# Data on Fermi velocity and density of states near the Fermi level for crystals that contain tungsten

This table contains calculated Fermi velocity and density of states near the Fermi level for 10 crystals that contain tungsten. Method: PBE. Program: Elk 10.4.9. The crystal structures were relaxed beforehand with PBEsol. Unlike the other quantities, the mean atomic mass requires no calculation beyond the formula.

\begin{tabular}{lrrrr}
\hline
crystal & structure & mean Fermi velocity (×10⁵ m/s) & mean atomic mass (u) & DOS within 0.2 eV of the Fermi level (states/eV per atom) \\
\hline
NbW & Cmmm & 7.66 & 138 & 0.6 \\
WMoN2 & P-3m1 & 7.43 & 77 & 0.4 \\
AlW3 & Fm-3m & 4.71 & 145 & 0.8 \\
TiAlWMo & F-43m & 2.52 & 89 & 1.0 \\
ZrWN2 & P-6m2 & 6.16 & 76 & 0.4 \\
WAs2 & I4/mmm & 5.24 & 111 & 0.7 \\
WN & zinc blende & 4.88 & 99 & 0.9 \\
TiAlRuW & F-43m & 2.92 & 90 & 1.3 \\
NbW3 & P4/mmm & 8.03 & 161 & 0.4 \\
TaW2Mo & Pmmm & 7.62 & 161 & 0.4 \\
\hline
\end{tabular}

The 3 crystals that contain aluminium have a mean density of states near the Fermi level of 1.0 states/eV per atom, the remaining ones a mean of 0.5 states/eV per atom. Crystals with a higher density of states near the Fermi level tend to have a lower Fermi velocity. An exception is NbW: its density of states near the Fermi level is higher than that of ZrWN2 (0.6 states/eV per atom against 0.4 states/eV per atom), but its Fermi velocity is higher (7.66 ×10⁵ m/s against 6.16 ×10⁵ m/s).